This entry gives density of states near the Fermi level and distance to the site's neighbours for 9 point defects in crystals that contain vanadium. The values come from LDA calculations in VASP 6.6.1.

```
crystal,crystal structure,defect,DOS within 0.4 eV of the Fermi level (states/eV per atom),mean distance to neighbours (Å)
V3Ge,Pm-3n,16.7% Mo,1.093,2.7316
VNi2,Immm,25% Pt,0.804,2.5469
V3Ir,Pm-3n,"Fe-doped, cell of 32 atoms",0.792,2.5729
VTeSe,–,"25% Ta, sheet",0.728,2.6399
VO2,P4_2/mnm,"Cl-doped, cell of 24 atoms",0.672,2.3000
TiVSi2,Pmmm,25% W,0.646,2.7077
VC,rock salt,"B-doped, cell of 32 atoms",0.529,2.0974
TaV2N3,P-6m2,16.7% O,0.279,2.0943
TaNbVN3,P3m1,"Sb-doped, cell of 24 atoms",0.104,2.3257
```

The distance to the site's neighbours of V3Ge with 16.7% Mo is 2.7316 Å, the largest here. The distance to the site's neighbours of TaV2N3 with 16.7% O is 2.0943 Å, the smallest here. The distance to the site's neighbours follows the density of states near the Fermi level in most cases. A higher density of states near the Fermi level tends to mean a larger distance to the site's neighbours. Compare VNi2 with 25% Pt with TiVSi2 with 25% W. VNi2 with 25% Pt has the higher density of states near the Fermi level (0.804 states/eV per atom against 0.646 states/eV per atom), but its distance to the site's neighbours is smaller (2.5469 Å against 2.7077 Å).